## Density, formation energy and volume per atom of crystals of space group P-6m2

Each row of the table is one of 13 crystals of space group P-6m2. The columns hold density, formation energy and volume per atom. These were obtained from calculations with PBE+D3(BJ) in Quantum ESPRESSO.

| crystal | density (g/cm³) | formation energy (eV/atom) | volume per atom (Å³) |
|---|---|---|---|
| B4PN3 | 2.3 | −0.260 | 10.7 |
| Al2GaBN4 | 3.3 | −0.374 | 12.0 |
| Sr3BiP | 4.0 | −0.736 | 41.8 |
| CdSiN2 | 4.9 | 0.977 | 14.3 |
| Hg6SbP | 12.1 | 0.281 | 23.4 |
| Hg6AsP | 12.2 | 0.317 | 22.3 |
| GaTe | 5.5 | −0.306 | 29.9 |
| B5SbN6 | 3.3 | 0.667 | 11.0 |
| AlB7Sb8 | 4.9 | 0.920 | 22.7 |
| LiGaSeS | 3.5 | −0.463 | 22.1 |
| B4AsN3 | 2.9 | 0.246 | 11.5 |
| AlPN2 | 2.9 | 0.008 | 12.2 |
| B4SbN3 | 3.4 | 1.193 | 12.8 |

The density and the volume per atom mostly rise together. Where the density is higher, the volume per atom is usually larger too. Compare Hg6AsP with Sr3BiP. The density is 12.2 g/cm³ for Hg6AsP and 4.0 g/cm³ for Sr3BiP, so it is higher for Hg6AsP. The volume per atom is 22.3 Å³ for Hg6AsP and 41.8 Å³ for Sr3BiP, which is smaller for Hg6AsP. Density is the mean atomic mass divided by the volume per atom. With mass in u and volume in Å³, multiplying the quotient by 1.6605 gives g/cm³.